### Calculated volumes per atom of crystals that contain palladium

The volumes per atom of 6 crystals that contain palladium were computed with the unnamed plane-wave code, using r2SCAN+rVV10, and are shown in the following table. The mean atomic mass in the table is not a result of the calculations. It follows directly from the formula.

| crystal | structure | volume per atom (Å³) | mean atomic mass (u) |
|---|---|---|---|
| AlCuPd2 | I4/mmm | 13.4 | 75.8 |
| NiPd2Sn4 | Cm | 19.4 | 106.6 |
| InPd5 | P-62m | 15.4 | 107.8 |
| Pd3Sn4 | C2/m | 20.3 | 113.4 |
| TaPd3 | P6_3/mmc | 15.1 | 125.1 |
| Pd2Pt7 | P-31m | 15.0 | 175.4 |

We see no clear connection between the mean atomic mass and the volume per atom of these crystals. Compare NiPd2Sn4 and InPd5. Their mean atomic mass is close (106.6 u against 107.8 u), their volume per atom is not (19.4 Å³ against 15.4 Å³). Of the crystals in the table, Pd3Sn4 has the largest volume per atom (20.3 Å³) and AlCuPd2 the smallest (13.4 Å³).